**Computed density of states near the Fermi level and distance to the site's neighbours in a set of point defects in crystals that contain vanadium**

This table holds calculated density of states near the Fermi level and distance to the site's neighbours for 18 point defects in crystals that contain vanadium. The method was PBEsol, and the program VASP.

```
crystal,crystal structure,defect,DOS within 0.4 eV of the Fermi level (states/eV per atom),mean distance to neighbours (Å)
V2AlC,P6_3/mmc,"Sn-doped, cell of 32 atoms",0.57,2.827
V2O3,R-3c,12.5% Hf,0.61,2.077
VSi2,P6_222,16.7% Ge,0.47,2.589
TaVH,Cm,12.5% Nb,0.62,2.051
V3B2,P4/mbm,"Ti-doped, cell of 30 atoms",0.43,2.288
TaVO4,Cmmm,25% Cl,0.44,2.474
TiVSi4,P2_1/m,12.5% Zn,0.36,2.701
VCo2WSi2,Pmc2_1,25% Ni,0.73,2.579
V5SiB2,I4/mcm,12.5% Cl,0.43,2.303
VMo3N4,P-3m1,"6.25% F, −1% biaxial strain in the (0001) plane",0.46,2.302
TaVWN3,P-6,25% Nb,0.56,2.135
Zr2V3Fe,R-3m,12.5% Sc,1.03,3.001
TaVC2,R-3m,14.3% W,0.41,2.145
TiVCN,R3m,14.3% O,0.43,2.182
VPt3,Cu3Au type,12.5% Ti,0.99,2.743
TiVO4,Cmmm,6.25% Cl,0.46,2.337
TaV2,cubic Laves,12.5% Sc,1.44,2.998
VFeN2,P-4m2,"W-doped, cell of 32 atoms",0.82,1.950
```

Of all entries, Zr2V3Fe with 12.5% Sc has the largest distance to the site's neighbours (3.001 Å) and W-doped VFeN2 the smallest (1.950 Å). The distance to the site's neighbours does not follow the density of states near the Fermi level in any evident way here. A nearly equal density of states near the Fermi level (0.57 states/eV per atom for Sn-doped V2AlC, 0.56 states/eV per atom for TaVWN3 with 25% Nb) does not bring an equal distance to the site's neighbours here: the values are 2.827 Å and 2.135 Å. Of the crystals listed, 4 contain nitrogen. Their mean distance to the site's neighbours is 2.142 Å, while that of the others is 2.508 Å.